**Numerical experiment: bulk modulus, Fermi velocity and Young's modulus of crystals of space group R-3m**

For each of 6 crystals of space group R-3m, the bulk modulus, Fermi velocity and Young's modulus were calculated with LDA in SIESTA and entered in the table below.

```
crystal  bulk modulus (GPa)  mean Fermi velocity (×10⁵ m/s)  Young's modulus (GPa)
SiGe                   81.3                           11.21                  134.1
CuPdO2                201.0                            3.07                  148.4
Sc2CN                 196.5                            4.29                  267.6
BeAu                  174.5                            9.54                   88.5
Mg                     42.4                           10.55                   57.8
Ga2TeS                 67.2                            8.79                   66.1
```

Of the crystals in the table, SiGe has the highest Fermi velocity, at 11.21 ×10⁵ m/s, and CuPdO2 the lowest, at 3.07 ×10⁵ m/s. Sorting the table by bulk modulus shows the Fermi velocity decreasing for the most part. A departure from this is found for SiGe and Mg. Although the bulk modulus of SiGe is higher (81.3 GPa versus 42.4 GPa), its Fermi velocity is higher (11.21 ×10⁵ m/s versus 10.55 ×10⁵ m/s).